Computed Poisson's ratio and formation energy across a set of crystals that contain gold

This table reports the Poisson's ratio and formation energy of 11 crystals that contain gold, calculated with LDA using GPAW.

```
crystal	Poisson's ratio	formation energy (eV/atom)
Ba2AgAuBi2 (P-6m2)	0.27	-0.756
ZrAlAu (half-Heusler)	0.31	-0.655
HfAlAu (half-Heusler)	0.30	-0.594
Mg4AuRh3 (Im-3m)	0.30	-0.519
AlGaAu (half-Heusler)	0.38	-0.403
LiAuSn2 (P-3m1)	0.32	-0.349
ZnAu (CsCl type)	0.42	-0.243
ZnGaAu (half-Heusler)	0.45	-0.226
Ag3Au (Cu3Au type)	0.39	-0.052
AgAuS (Cmcm)	0.38	0.041
Au3N (ReO3 type)	0.41	0.860
```

At the upper end of the range of formation energy lies Au3N with 0.860 eV/atom, and at the lower end Ba2AgAuBi2 with −0.756 eV/atom. Crystals with a higher formation energy tend to have a higher Poisson's ratio as well. Compared with ZnAu, AgAuS has a higher formation energy (0.041 eV/atom vs. −0.243 eV/atom) and still a lower Poisson's ratio (0.38 vs. 0.42), contrary to the trend. A further counterexample is given by Au3N relative to ZnGaAu. Here the higher formation energy belongs to Au3N (0.860 eV/atom vs. −0.226 eV/atom), and yet Au3N has a lower Poisson's ratio, 0.41 as opposed to 0.45. Splitting the table into the 3 crystals that contain aluminium and the rest gives mean values of formation energy of −0.551 eV/atom and −0.155 eV/atom, respectively.